Calculated mean nearest-neighbour distance, maximum atomic spin moment and layer spacing for sheets that contain tellurium

Below are the calculated mean nearest-neighbour distance, maximum atomic spin moment and layer spacing of 6 sheets that contain tellurium. The calculations used PBE+D3(BJ) as implemented in the unnamed code.

| crystal | mean nearest-neighbour distance (Å) | max. spin moment of an atom (μB) | layer spacing (Å) |
|---|---|---|---|
| TiVTe4 | 2.71 | 1.19 | 6.448 |
| LaTbTe6 | 3.14 | 5.85 | 12.798 |
| LaCeTe6 | 3.16 | 0.56 | 12.696 |
| Cr2SiGeTe6 | 2.55 | 2.97 | 6.690 |
| MnBi2Te4 | 2.97 | 4.25 | 13.495 |
| LaNdTe6 | 3.15 | 3.16 | 12.880 |

In maximum atomic spin moment, the table spans from LaCeTe6, at 0.56 μB, up to LaTbTe6, at 5.85 μB. On the whole, layer spacing and maximum atomic spin moment rise together in this table: where the layer spacing is larger, the maximum atomic spin moment is mostly larger too. The comparison of LaCeTe6 with TiVTe4 runs against the tendency: the layer spacing of LaCeTe6 is larger (12.696 Å against 6.448 Å), whereas its maximum atomic spin moment is smaller (0.56 μB against 1.19 μB). LaTbTe6 and LaNdTe6 have nearly the same layer spacing (12.798 Å and 12.880 Å), yet their maximum atomic spin moments differ clearly: 5.85 μB and 3.16 μB.